Computed minimum direct gaps of crystals that contain gallium

Listed here are 19 crystals that contain gallium with their minimum direct gaps. These are calculated values, obtained with LAK in VASP, not measurements. All structures were first relaxed with PBEsol. Only then were the listed properties calculated, with a different method. The mean atomic mass listed here follows from the formula alone and is not an output of the calculations.

| crystal | structure | minimum direct gap (eV) | mean atomic mass (u) |
|---|---|---|---|
| Sc5GaIn2N8 | Cm | 1.72 | 40 |
| Ga3SbAs2 | P3m1 | 0.24 | 80 |
| AlGa3Sb4 | R3m | 0.84 | 90 |
| Ga2In3AsP4 | Imm2 | 1.50 | 68 |
| AlGaInSb3 | Imm2 | 0.85 | 96 |
| AlGa2InS6 | Cm | 2.05 | 47 |
| ScGaN2 | P-4m2 | 2.78 | 36 |
| Ga4SbAs2P | Cm | 0.70 | 73 |
| VGaC2 | R3m | 1.67 | 36 |
| GaInSb2 | P-4m2 | 0.32 | 107 |
| GaInN2 | Pmc2_1 | 1.22 | 53 |
| Al4GaInN6 | P3m1 | 2.16 | 31 |
| Ga2InAs3 | I-4m2 | 0.97 | 80 |
| Ga2In3Sb4As | Imm2 | 0.24 | 105 |
| GaCuSe2 | I-42d | 0.89 | 73 |
| Y2AlGa2N5 | R-3m | 2.21 | 41 |
| Ba3GaN3 | P6_3/m | 0.76 | 75 |
| LuGaO3 | R3 | 4.20 | 59 |
| AlGaPN | Pmm2 | 0.41 | 35 |

Broadly, the mean atomic mass moves against the minimum direct gap: a larger minimum direct gap mostly goes with a lower mean atomic mass. Ga2In3AsP4 and AlGaPN show an exception. The minimum direct gap is larger for Ga2In3AsP4 (1.50 eV, against 0.41 eV for AlGaPN), yet the mean atomic mass of Ga2In3AsP4 is higher: 68 u against 35 u. Another case that does not follow the tendency involves LuGaO3 and VGaC2. With 4.20 eV, the minimum direct gap of LuGaO3 is larger than the 1.67 eV of VGaC2, while the mean atomic mass of LuGaO3 is higher, 59 u against 36 u. Averaged over the 6 crystals that contain antimony, the minimum direct gap is 0.53 eV, compared with 1.73 eV for the rest.